We calculate the formation energy and mean nearest-neighbour distance of 16 crystals that contain aluminium with PBEsol, using VASP, and collect the results in the table below.

```
crystal      structure  formation energy (eV/atom)  mean nearest-neighbour distance (Å)
YAl4BN6           P3m1                      -1.164                                 1.84
TaAlO4           I-4m2                      -2.964                                 1.93
LaAl2BiO6        Fm-3m                      -2.805                                 2.04
Sc4AlIn2N7        I4mm                      -1.265                                 2.16
CaAlTlN2            Cm                      -0.554                                 2.18
Ti5AlSiC3          R3m                      -0.860                                 2.23
Al2Ga2As3P          Pm                      -0.393                                 2.41
TiAlCo4          F-43m                      -0.340                                 2.42
AlGa5As6            R3                      -0.324                                 2.45
Al2Ga4Sb3P3       P3m1                      -0.167                                 2.46
Al5CoNi4          Cmmm                      -0.665                                 2.47
Al2CoIr        Heusler                      -0.793                                 2.53
AlNi2Ag        Heusler                      -0.213                                 2.54
AlAu2         P6_3/mmc                      -0.303                                 2.66
ScAl2InAs4      P4/mmm                      -0.405                                 2.70
TiTa2Al9          C2/m                      -0.356                                 2.70
```

Crystals with a higher formation energy mostly have a larger mean nearest-neighbour distance as well. A comparison of Al2Ga4Sb3P3 and ScAl2InAs4 runs against this tendency. Al2Ga4Sb3P3 has the higher formation energy of the two (-0.167 eV/atom against -0.405 eV/atom), while its mean nearest-neighbour distance (2.46 Å) is smaller than that of ScAl2InAs4 (2.70 Å).